Calculated electronic permittivity and band gap for a set of crystals of three elements

Using r2SCAN+D3(BJ)-ATM within the unnamed code, we calculated the electronic permittivity and band gap of 7 crystals of three elements. The results are collected in the table. Structural relaxation preceded the present calculations and was carried out with PBEsol. Values of the mean atomic mass follow from the formula of each crystal and are not calculation results.

```
crystal              electronic relative permittivity  mean atomic mass (u)  band gap (eV)
MgSiN2 (Pna2_1)                                   4.1                 20.10           4.72
HfNF (half-Heusler)                               5.6                 70.50           4.40
Si2GeN4 (Pm)                                      4.3                 26.40           4.21
Al2GaN3 (Cmc2_1)                                  4.6                 27.62           3.97
Ca2VN3 (C2/c)                                     6.4                 28.85           2.01
NaBiS2 (R-3m)                                     7.6                 74.02           1.85
Sc2InN3 (P2_1/m)                                  8.2                 41.13           1.64
```

The data indicate an inverse tendency: where the band gap is larger, the electronic permittivity is mostly lower. One departure from the trend concerns HfNF and Si2GeN4: the band gap of HfNF is larger (4.40 eV versus 4.21 eV), yet its electronic permittivity (5.6) is higher than that of Si2GeN4 (4.3). The highest electronic permittivity in the table, 8.2, belongs to Sc2InN3, and the lowest, 4.1, to MgSiN2.